## Crystals of space group P6_3/mmc that contain antimony, calculated density and volume per atom

This table holds calculated density and volume per atom for 15 crystals of space group P6_3/mmc that contain antimony. The method is MACE-MPA-0, and the program is MACE. Unlike the other columns, mean atomic mass is taken from the formula rather than calculated.

| crystal | density (g/cm³) | volume per atom (Å³) | mean atomic mass (u) |
|---|---|---|---|
| Rb3Sb | 3.126 | 50.224 | 94.54 |
| Na3Sb | 2.701 | 29.318 | 47.68 |
| SrCuSb | 5.735 | 26.342 | 90.98 |
| CrSb | 5.499 | 26.234 | 86.88 |
| CaCuSb | 5.285 | 23.603 | 75.13 |
| Ni2SbTe2 | 7.516 | 21.845 | 98.87 |
| NiSb | 6.967 | 21.504 | 90.23 |
| Li3Sb | 3.015 | 19.631 | 35.65 |
| Sb2CS | 6.240 | 19.134 | 71.90 |
| Ta2Sb | 14.103 | 18.983 | 161.22 |
| TiCuSb | 7.706 | 16.748 | 77.72 |
| ZrNi2Sb | 8.499 | 16.136 | 82.59 |
| Nb2SbC | 8.237 | 16.106 | 79.90 |
| HfNi2Sb | 10.911 | 15.890 | 104.41 |
| Ni3Sb | 9.556 | 12.938 | 74.46 |

The volume per atom is largest for Rb3Sb, at 50.224 Å³, and smallest for Ni3Sb, at 12.938 Å³. A higher density tends to go with a smaller volume per atom. Against this tendency, the density of SrCuSb exceeds that of Li3Sb (5.735 g/cm³ against 3.015 g/cm³), while its volume per atom is larger: 26.342 Å³ against 19.631 Å³. SrCuSb is denser than Li3Sb despite its larger volume per atom, because its atoms are heavier on average: 90.98 u against 35.65 u. Density is the mean atomic mass divided by the volume per atom, so the heavier atoms outweigh the extra room.